# Point defects in crystals that contain platinum compared by density of states near the Fermi level and defect formation energy

Collected below are 16 point defects in crystals that contain platinum and their density of states near the Fermi level and defect formation energy, each value the result of a PBEsol calculation in VASP.

```
crystal      crystal structure                                                                          defect  DOS within 0.4 eV of the Fermi level (states/eV per atom)  defect formation energy (eV)
ZnAl2Ga2Pt                 R3m                               Pt-on-Ga antisite (4-fold site), cell of 24 atoms                                                        0.4                          −0.6
ZnAgPt2                   Pmmm      Zn-on-Pt antisite, +1% biaxial strain in the (100) plane, cell of 32 atoms                                                        0.3                          −0.5
Cu5Pt                     Cmmm                               Pt-on-Cu antisite (site 3 of 3), cell of 36 atoms                                                        0.4                          −0.2
Al3Pt2                   P-3m1                              Pt-on-Al antisite (11-fold site), cell of 45 atoms                                                        0.2                          −0.1
Pt6WMo2                   C2/m                                              W-on-Mo antisite, cell of 27 atoms                                                        0.5                           0.1
PdPtTe4                   P2/m                                               Pt interstitial, cell of 25 atoms                                                        0.4                           0.3
CoPtSi2                 Pmn2_1                                                H interstitial, cell of 33 atoms                                                        0.2                           0.5
GaInPt            half-Heusler                                             Pt-on-Ga antisite, cell of 24 atoms                                                        0.4                           0.5
SrPtSb                   P-6m2  Sb-on-Pt antisite, +0.75% biaxial strain in the (0001) plane, cell of 24 atoms                                                        0.4                           1.1
Ti3PtSi4                    Pm                                               Ti interstitial, cell of 33 atoms                                                        0.5                           1.2
Ni3Pd2PtSi3               Amm2                                      Ni vacancy (site 1 of 2), cell of 35 atoms                                                        0.3                           1.4
TiPtSi2                     Pm                                      Si vacancy (site 1 of 8), cell of 31 atoms                                                        0.7                           2.1
Co2PdPtSi4                  Pm                                             Si-on-Pd antisite, cell of 32 atoms                                                        0.3                           2.1
PtMoO4                    Cmmm                             O vacancy (next to 1 Mo and 2 Pt), cell of 23 atoms                                                        0.3                           2.3
Al6Pt6W                     Cm                                      Al vacancy (site 4 of 4), cell of 25 atoms                                                        0.4                           2.5
PtIrSiGe                Pmc2_1                                             Ir-on-Si antisite, cell of 32 atoms                                                        0.4                           3.9
```

Set side by side, the densities of states near the Fermi level and defect formation energies in the table do not follow each other in any obvious way. For defect formation energy, the 6 crystals that contain silicon average 1.9 eV, against 0.5 eV for the others. The defects are taken as neutral, with energies for atoms exchanged with the pure elements.